## Results for crystals that contain gold: basal-plane product of resistivity and mean free path, volume per atom and electron mean free path at 300 K

The table lists the basal-plane product of resistivity and mean free path, volume per atom and electron mean free path at 300 K of 7 crystals that contain gold, calculated with r2SCAN in the unnamed plane-wave code.

\begin{tabular}{lrrrr}
\hline
crystal & structure & basal-plane product of resistivity and mean free path (×10⁻¹⁶ Ω m²) & volume per atom (Å³) & electron mean free path at 300 K (nm) \\
\hline
CoAuSn4 & P4/mmm & 16.29 & 22.145 & 9 \\
AuPdSn2 & P-3m1 & 10.88 & 21.303 & 10 \\
NiAuSn2 & P-3m1 & 9.32 & 19.536 & 12 \\
AuPd3 & I4/mmm & 7.87 & 15.546 & 12 \\
In4AuPd & P4/mmm & 10.60 & 22.661 & 16 \\
In4CuAu & P4/mmm & 11.13 & 22.207 & 17 \\
Au3Pt & P-6m2 & 7.95 & 16.927 & 24 \\
\hline
\end{tabular}

On the whole, a larger basal-plane product of resistivity and mean free path goes with a larger volume per atom. Compare CoAuSn4 and In4AuPd: the first has the larger basal-plane product of resistivity and mean free path, 16.29 ×10⁻¹⁶ Ω m² against 10.60 ×10⁻¹⁶ Ω m², but its volume per atom is smaller, 22.145 Å³ against 22.661 Å³. No crystal here exceeds In4AuPd in volume per atom, and none falls below AuPd3.